For 15 crystals of space group P6_3/mmc, we calculated the density, formation energy, bulk modulus and Debye temperature with PBE in GPAW, and the results are collected in the table below.

| crystal | density (g/cm³) | formation energy (eV/atom) | bulk modulus (GPa) | elastic Debye temperature (K) |
|---|---|---|---|---|
| Na3P | 1.756 | -0.357 | 24.9 | 329 |
| Na3As | 2.345 | -0.421 | 22.3 | 266 |
| Li3As | 2.445 | -0.716 | 35.6 | 451 |
| Na3Sb | 2.665 | -0.441 | 19.5 | 227 |
| Li3Sb | 2.984 | -0.640 | 29.4 | 345 |
| NaBeAs | 3.089 | -0.397 | 44.4 | 399 |
| BaAl2P2 | 3.413 | -0.679 | 59.3 | 387 |
| ScN | 3.631 | -1.813 | 162.6 | 618 |
| NaCuAs | 4.202 | -0.209 | 40.4 | 255 |
| Li3Bi | 4.483 | -0.542 | 25.7 | 255 |
| TiAs | 5.841 | -0.924 | 119.8 | 448 |
| Nb2BP | 6.678 | -0.882 | 207.9 | 623 |
| BaAgBi | 7.336 | -0.678 | 34.0 | 174 |
| BaAuBi | 8.864 | -0.820 | 39.0 | 158 |
| Hf2SN2 | 9.602 | -1.710 | 170.4 | 375 |

Crystals with a higher Debye temperature tend to have a higher bulk modulus as well. Exceptions do occur. Na3P has a higher Debye temperature than BaAuBi (329 K against 158 K), yet its bulk modulus is lower (24.9 GPa against 39.0 GPa). The Debye temperature ranges from 158 K for BaAuBi to 623 K for Nb2BP. A steady fall of the Debye temperature is seen when one element is replaced by the next heavier one of its group: Na3P 329 K, Na3As 266 K, Na3Sb 227 K.